## Table of ionisation energy, electron affinity and minimum direct gap for films with (10-10) faces

We calculated the ionisation energy, electron affinity and minimum direct gap of 8 films with (10-10) faces with LAK in VASP. The results are collected in the table. The crystal structures were relaxed beforehand with PBE.

```json
[
  {"crystal": "Pb6SeS5(10-10)", "crystal structure": "P-3m1", "film": "7.4 Å", "ionisation energy (eV)": 5.3, "electron affinity (eV)": 3.981, "minimum direct gap (eV)": 1.4},
  {"crystal": "GaN(10-10)", "crystal structure": "wurtzite", "film": "11.2 Å", "ionisation energy (eV)": 5.9, "electron affinity (eV)": 3.951, "minimum direct gap (eV)": 2.0},
  {"crystal": "ZnS(10-10)", "crystal structure": "wurtzite", "film": "16.7 Å", "ionisation energy (eV)": 6.4, "electron affinity (eV)": 3.400, "minimum direct gap (eV)": 3.0},
  {"crystal": "LiMgP(10-10)", "crystal structure": "P-62m", "film": "22.7 Å", "ionisation energy (eV)": 4.0, "electron affinity (eV)": 3.103, "minimum direct gap (eV)": 1.3},
  {"crystal": "AlN(10-10)", "crystal structure": "wurtzite", "film": "5.4 Å", "ionisation energy (eV)": 5.9, "electron affinity (eV)": 2.941, "minimum direct gap (eV)": 3.1},
  {"crystal": "LuF3(10-10)", "crystal structure": "P-3m1", "film": "13.4 Å", "ionisation energy (eV)": 9.5, "electron affinity (eV)": 2.084, "minimum direct gap (eV)": 7.6},
  {"crystal": "SiC(10-10)", "crystal structure": "P6_3mc", "film": "10.7 Å, H-capped", "ionisation energy (eV)": 5.3, "electron affinity (eV)": 1.873, "minimum direct gap (eV)": 3.4},
  {"crystal": "Na2LiF3(10-10)", "crystal structure": "P-3m1", "film": "11.0 Å", "ionisation energy (eV)": 7.2, "electron affinity (eV)": 1.286, "minimum direct gap (eV)": 5.9}
]
```

LuF3(10-10) shows the largest minimum direct gap in the table, 7.6 eV, while LiMgP(10-10) shows the smallest, 1.3 eV. As a tendency, the minimum direct gap is smaller for the crystals with a larger electron affinity. GaN(10-10) and LiMgP(10-10) run against this tendency. The electron affinity is 3.951 eV for GaN(10-10) and 3.103 eV for LiMgP(10-10), but the minimum direct gap of GaN(10-10), 2.0 eV, is larger than that of LiMgP(10-10), 1.3 eV.